UPET 0.3.1 calculations with PET-MAD-S 1.6+D3(BJ) provided the mean nearest-neighbour distance, bulk modulus and longitudinal speed of sound of the 9 crystals that contain carbon in the table.

| crystal | mean nearest-neighbour distance (Å) | bulk modulus (GPa) | longitudinal speed of sound (km/s) |
|---|---|---|---|
| SiC (zinc blende) | 1.880 | 208 | 11.6 |
| Si4GeC5 (I-4m2) | 1.892 | 206 | 10.6 |
| Si4PbC5 (I-4m2) | 1.931 | 191 | 8.3 |
| GeC (P6_3mc) | 1.971 | 184 | 8.0 |
| GeC (wurtzite) | 1.969 | 182 | 8.0 |
| HfTi2Si3C6 (Cm) | 1.928 | 188 | 7.8 |
| ZrSiC2 (R3m) | 1.967 | 159 | 7.3 |
| Ca4CBr4 (I4/mmm) | 2.781 | 47 | 4.7 |
| Ca4CI4 (I4/mmm) | 2.925 | 39 | 4.0 |

The bulk modulus and the longitudinal speed of sound tend to increase together across the table. HfTi2Si3C6 departs from this tendency: its bulk modulus is higher than that of GeC (wurtzite) (188 GPa against 182 GPa), yet its longitudinal speed of sound is lower (7.8 km/s against 8.0 km/s). Among the crystals, the 5 that contain silicon average 190 GPa in bulk modulus, against 113 GPa for the remainder. The bulk modulus is highest for SiC, at 208 GPa, and lowest for Ca4CI4, at 39 GPa.